The following table gives calculated values of density of states near the Fermi level, distance to the site's neighbours and change in volume per atom for 12 tungsten-doped crystals. All calculations used r2SCAN and were run in VASP.

| crystal | crystal structure | defect | DOS within 0.4 eV of the Fermi level (states/eV per atom) | mean distance to neighbours (Å) | change in volume (%) |
|---|---|---|---|---|---|
| IrO2 | P4_2/mnm | W-doped, cell of 24 atoms | 0.444 | 1.944 | 1.2 |
| TiMoN2 | P-6 | W-doped, cell of 36 atoms | 0.284 | 2.116 | 0.0 |
| Nb2C | CdI2 type | W-doped, cell of 27 atoms | 0.384 | 2.143 | -0.7 |
| TiNbC2 | R-3m | W-doped, cell of 28 atoms | 0.317 | 2.183 | 0.0 |
| ZrNbC2 | R-3m | W-doped, cell of 28 atoms | 0.293 | 2.224 | -0.7 |
| HfC | rock salt | W-doped, cell of 32 atoms | 0.162 | 2.241 | -1.4 |
| Zr2NbC2N | P-3m1 | W-doped, cell of 24 atoms | 0.249 | 2.248 | -0.9 |
| Cr23C6 | Fm-3m | W-doped, cell of 29 atoms | 0.797 | 2.589 | 1.6 |
| Pd | fcc | W-doped, cell of 27 atoms | 1.364 | 2.719 | 0.0 |
| TiSi | Cmmm | W-doped, cell of 32 atoms | 0.558 | 2.737 | 0.0 |
| V3Ge | Pm-3n | W-doped, cell of 32 atoms | 1.148 | 2.773 | 0.7 |
| Ta2NbIr | Heusler | W-doped, cell of 32 atoms | 0.474 | 2.777 | -0.1 |

In general, the larger the change in volume per atom, the higher the density of states near the Fermi level, although the trend is not strict. The trend does not hold for every pair. W-doped IrO2 has the larger change in volume per atom (1.2 % against 0.0 %), yet its density of states near the Fermi level is lower than that of W-doped Pd (0.444 states/eV per atom against 1.364 states/eV per atom). The tendency fails for W-doped TiMoN2 and W-doped Nb2C too. Although the change in volume per atom of W-doped TiMoN2, 0.0 %, is larger than that of W-doped Nb2C, -0.7 %, the density of states near the Fermi level of W-doped TiMoN2, 0.284 states/eV per atom, is lower than that of W-doped Nb2C, 0.384 states/eV per atom. The change in volume per atom is largest for W-doped Cr23C6 and smallest for W-doped HfC, at 1.6 % and -1.4 % respectively.